## Crystals that contain iridium: maximum atomic spin moment and density of states near the Fermi level

The table lists maximum atomic spin moment and density of states near the Fermi level for 12 crystals that contain iridium, calculated at the PBEsol level with Quantum ESPRESSO.

| crystal | max. spin moment of an atom (μB) | DOS within 0.2 eV of the Fermi level (states/eV per atom) |
|---|---|---|
| Sr2IrSnO6 (P4/mmm) | 0.381 | 0.34 |
| CoIr2Ru3 (C2/m) | 0.893 | 1.03 |
| CoIrRu (I4mm) | 1.191 | 1.20 |
| MnFeNi3Ir3 (P-4m2) | 2.638 | 1.08 |
| FeNiPtIr (P2/m) | 2.885 | 1.04 |
| Mn2CoIrGe2 (P-6m2) | 2.746 | 0.70 |
| Co7Ir (P-6m2) | 1.742 | 0.95 |
| Al3CoIr4 (P3m1) | 1.102 | 0.63 |
| CaIrO3 (Cmcm) | 0.230 | 0.57 |
| Co3Ir (P-6m2) | 1.774 | 1.12 |
| Al5CoCuPt2Ir (Pm) | 0.417 | 0.34 |
| Al4Co2NiIr (Pmm2) | 0.203 | 0.56 |

A mean density of states near the Fermi level of 0.51 states/eV per atom holds for the 3 crystals that contain aluminium, compared with 0.89 states/eV per atom for the others. Where the maximum atomic spin moment is larger, the density of states near the Fermi level is usually higher too. Counter to this, the density of states near the Fermi level of Mn2CoIrGe2 (0.70 states/eV per atom) is lower than that of CoIrRu (1.20 states/eV per atom), although Mn2CoIrGe2 has the larger maximum atomic spin moment (2.746 μB against 1.191 μB). The trend also fails for FeNiPtIr versus Co3Ir, where the larger maximum atomic spin moment of FeNiPtIr (2.885 μB vs. 1.774 μB) is accompanied by a lower density of states near the Fermi level (1.04 states/eV per atom vs. 1.12 states/eV per atom).